The effective electron mass, minimum direct gap and density of 11 crystals that contain arsenic were calculated with rev-vdW-DF2 in CP2K 2026.2, and the results are collected in the following table. Note that the column for the mean atomic mass comes from the formula alone and not from the calculations.

```
crystal	structure	mean atomic mass (u)	electron mass (mₑ)	minimum direct gap (eV)	density (g/cm³)
HgAsI2N	Amm2	109	0.84	1.29	5.48
Ge2As2Te5	P-3m1	104	0.08	0.49	6.06
BaCdAsF	P4/nmm	86	0.23	1.02	5.96
Al2Ga2SbAs3	P-4m2	67	0.04	0.50	4.44
SrAs2C	R-3m	62	0.23	0.70	3.04
Mg2SiSnAs4	I-4	62	0.07	0.79	3.89
B3Sb2As	Imm2	58	0.30	1.36	5.70
Al3SbAsP	Imm2	51	0.19	1.17	3.47
K2CuAsCl6	Fm-3m	43	0.35	1.48	2.88
Al5As3P2	R3m	42	0.33	2.05	3.13
NaAsF6	Fm-3m	26	0.95	4.54	2.62
```

The effective electron mass ranges from 0.04 mₑ for Al2Ga2SbAs3 up to 0.95 mₑ for NaAsF6. If we order the crystals by minimum direct gap, the effective electron mass mostly increases along the list, so a larger minimum direct gap tends to come with a larger effective electron mass. Al5As3P2 and HgAsI2N go against this tendency. Al5As3P2 has the larger minimum direct gap (2.05 eV against 1.29 eV), yet its effective electron mass is smaller: 0.33 mₑ against 0.84 mₑ.